For this report I calculated the band gap, electron affinity and ionisation energy of 13 films with (110) faces that contain oxygen, using HSE06@PBE in GPAW, and the results are gathered in the table below. Before these calculations, the structures were relaxed using a different method, LDA.

```
crystal        crystal structure                     film  band gap (eV)  electron affinity (eV)  ionisation energy (eV)
SrO(110)               rock salt                    9.0 Å            3.0                    1.26                     4.3
CaO(110)               rock salt                   13.3 Å            3.7                    1.20                     4.9
MgZnO2(110)               P4/mmm                    6.3 Å            3.0                    2.71                     5.7
MgCd3O4(110)                   –  14 Å, Mg at the surface            1.5                    4.75                     6.2
MgO(110)             zinc blende                   11.2 Å            4.6                    2.26                     6.9
ZrHfO4(110)               I4_1/a                    3.5 Å            5.5                    1.61                     7.1
Si2N2O(110)                    –   14 Å, N at the surface            5.3                    2.39                     7.7
Ta2O5(110)                  Cmmm                   11.0 Å            4.2                    3.44                     7.7
ZrO2(110)               I4_1/amd                    5.6 Å            5.9                    2.00                     7.9
In2Si2O7(110)               C2/m                    5.1 Å            4.1                    4.51                     8.6
ZrSiO4(110)             I4_1/amd                    9.3 Å            6.5                    2.60                     9.1
SiO2(110)                 rutile                    5.9 Å            6.2                    3.25                     9.5
GaPO4(110)                C222_1                    4.8 Å            6.4                    3.24                     9.7
```

Crystals whose ionisation energy is higher mostly turn out to have a larger band gap as well. One exception concerns In2Si2O7(110) and ZrHfO4(110). The ionisation energy is higher for In2Si2O7(110) (8.6 eV) than for ZrHfO4(110) (7.1 eV), while the band gap of In2Si2O7(110), at 4.1 eV, is smaller than that of ZrHfO4(110), at 5.5 eV.